Exercise: maximum gap near the Fermi level and maximum atomic spin moment across point defects in crystals that contain chlorine

Consider 9 point defects in crystals that contain chlorine. For each of them, maximum gap near the Fermi level and maximum atomic spin moment were calculated with HSE06, using VASP, and the results are collected in the table. All geometries come from an earlier relaxation with r2SCAN.

| crystal | crystal structure | defect | max. gap near the Fermi level (eV) | max. spin moment of an atom (μB) |
|---|---|---|---|---|
| CrClO | – | 25% N, sheet | 1.72 | 2.835 |
| YClO | P4/nmm | Y vacancy, cell of 23 atoms | 3.83 | 0.571 |
| Li3ClO | Pm-3m | N-doped, cell of 40 atoms | 3.21 | 0.552 |
| CaCl2 | fluorite | Te-doped, cell of 48 atoms | 3.41 | 0.435 |
| Na6BrClO2 | Fm-3m | Na vacancy, cell of 39 atoms | 2.50 | 0.418 |
| NaAgCl2 | P3m1 | 11.1% Cd | 2.04 | 0.364 |
| Na3ClO | Pm-3m | Se-doped, cell of 40 atoms | 3.02 | 0.245 |
| ThCs2Cl6 | P-3m1 | Cs vacancy, cell of 26 atoms | 6.13 | 0.064 |
| Ba2BiSbCl2O4 | Amm2 | Cl vacancy (4-fold site), cell of 29 atoms | 2.55 | 0.057 |

Reading down the column, the Cs vacancy in ThCs2Cl6 has the largest maximum gap near the Fermi level, 6.13 eV, and CrClO with 25% N the smallest, 1.72 eV. No clear connection between maximum gap near the Fermi level and maximum atomic spin moment can be read from these values.